This data set lists the distance to the site's neighbours and change in volume per atom of 14 point defects in crystals that contain silicon, all calculated with r2SCAN in GPAW.

```
crystal     crystal structure                     defect  mean distance to neighbours (Å)  change in volume (%)
NiRuSi2                Pmn2_1                     25% Al                           2.5180                   2.0
WMoSi4                 P2_1/m                   12.5% Bi                           2.8123                   9.2
Si5GeN8                    Pm                    6.25% C                           1.8395                   1.3
CoSi2                fluorite                     25% Ge                           2.3575                   3.5
Pt3IrSi4                   Pm                   16.7% Ag                           2.6960                   1.2
Hf3Si2                 P4/mbm                   16.7% Zr                           2.7865                   0.6
Si2GeN4                spinel  O-doped, cell of 28 atoms                           1.9317                   1.6
SiGe2                    C2/m                     25% Mn                           2.4468                   1.4
SiGe              zinc blende  C-doped, cell of 32 atoms                           2.0863                  -3.2
SiGe2Sn3N8                 Pm                    12.5% S                           2.3589                  12.2
Si3GeC2                  Imm2                      25% P                           2.2779                  10.9
VSi2                   P6_222                   16.7% Ge                           2.6017                   2.4
Si4Ge3Sn5                P3m1                     20% Sb                           2.7463                   1.5
Si4Sn                    C2/m                     25% Bi                           2.7007                   0.9
```

In this table, the change in volume per atom and the distance to the site's neighbours show no clear relation to each other. Among the crystals listed, the largest change in volume per atom belongs to SiGe2Sn3N8 with 12.5% S (12.2 %) and the smallest change in volume per atom to C-doped SiGe (-3.2 %).